### Crystals of space group Amm2 compared by mean nearest-neighbour distance, density, density of states near the Fermi level and formation energy

This table holds 7 crystals of space group Amm2. Each row gives the mean nearest-neighbour distance, density, density of states near the Fermi level and formation energy, calculated with LDA in SIESTA 5.4.2.

```
crystal	mean nearest-neighbour distance (Å)	density (g/cm³)	DOS within 0.2 eV of the Fermi level (states/eV per atom)	formation energy (eV/atom)
Ca2Zr2Te3Se3	2.7787	4.9	0.20	-1.190
CuAg4AuSn2	2.8269	11.2	0.26	-0.002
WMoO5	1.8874	6.6	0.29	-2.424
CuAuPt4Sn2	2.7267	16.6	0.36	-0.220
Al3NiCuRu	2.4923	6.9	0.40	-0.575
TaCuS3	2.3094	6.7	0.41	-0.715
LiNi3Cu3Sn	2.4707	8.7	0.47	-0.021
```

As a rule, a higher density comes with a higher formation energy. The rule is a tendency, not a law. Ca2Zr2Te3Se3 has a density of 4.9 g/cm³ and a formation energy of -1.190 eV/atom. WMoO5 has a higher density, 6.6 g/cm³. Its formation energy, -2.424 eV/atom, is nonetheless lower. This pair goes against the trend. Compare WMoO5 with TaCuS3. The density is almost equal (6.6 g/cm³ and 6.7 g/cm³). The formation energy is not (-2.424 eV/atom and -0.715 eV/atom).

LDA tends to underestimate volumes slightly. As a result, its densities are slightly too high.